# Calculated distance to the site's neighbours and maximum gap near the Fermi level of point defects in crystals that contain tellurium

The following table contains calculated values of the distance to the site's neighbours and maximum gap near the Fermi level for 18 point defects in crystals that contain tellurium. The calculations were performed in VASP with LDA.

| crystal | crystal structure | defect | mean distance to neighbours (Å) | max. gap near the Fermi level (eV) |
|---|---|---|---|---|
| Mg2TeS | P3m1 | 25% Br | 2.71 | 1.10 |
| Cs2TeCl6 | Fm-3m | Mo-doped, cell of 36 atoms | 2.36 | 1.01 |
| BiSbTeSe2 | – | I-doped, sheet, cell of 20 atoms | 3.17 | 0.80 |
| ZnCdTe2 | P-4m2 | Hg-doped, cell of 32 atoms | 2.79 | 0.71 |
| CdTe | zinc blende | Zn-doped, cell of 32 atoms | 2.62 | 0.66 |
| MoTe2 | – | 25% Re, sheet | 2.66 | 0.62 |
| Sb2Te3 | – | 8.33% Bi, sheet | 3.10 | 0.52 |
| Sb2Te2Se | – | P-doped, sheet, cell of 20 atoms | 2.88 | 0.49 |
| Cd2TeSe | P-4m2 | P-doped, cell of 32 atoms | 2.46 | 0.38 |
| PbTe | rock salt | 6.25% Sb | 3.11 | 0.35 |
| Sb2TeSe2 | – | 12.5% Si, sheet | 2.62 | 0.31 |
| GaInTeSe | R3m | 14.3% I, −1.5% biaxial strain in the (0001) plane | 2.80 | 0.31 |
| Cd6TeSe5 | R3 | Hg-doped, cell of 24 atoms | 2.67 | 0.29 |
| GeSb2Te3Se | – | 12.5% Sn, sheet | 3.05 | 0.29 |
| SnSb2Te4 | – | In-doped, sheet, cell of 28 atoms | 3.05 | 0.29 |
| ZnCd3Te2Se2 | Cmm2 | 25% As | 2.52 | 0.29 |
| Cd3Te2Se | P31m | 8.33% As | 2.55 | 0.29 |
| Cd4Te2SeS | Pmm2 | 6.25% Ag | 2.62 | 0.27 |

No clear relation between distance to the site's neighbours and maximum gap near the Fermi level is apparent in this table. Separating the 10 crystals that contain selenium from the rest gives mean maximum gaps near the Fermi level of 0.37 eV and 0.66 eV, respectively. The distance to the site's neighbours is nearly the same for Hg-doped ZnCdTe2 and GaInTeSe with 14.3% I (2.79 Å and 2.80 Å), but their maximum gaps near the Fermi level differ clearly, at 0.71 eV and 0.31 eV. The maximum gap near the Fermi level ranges from 0.27 eV for Cd4Te2SeS with 6.25% Ag to 1.10 eV for Mg2TeS with 25% Br.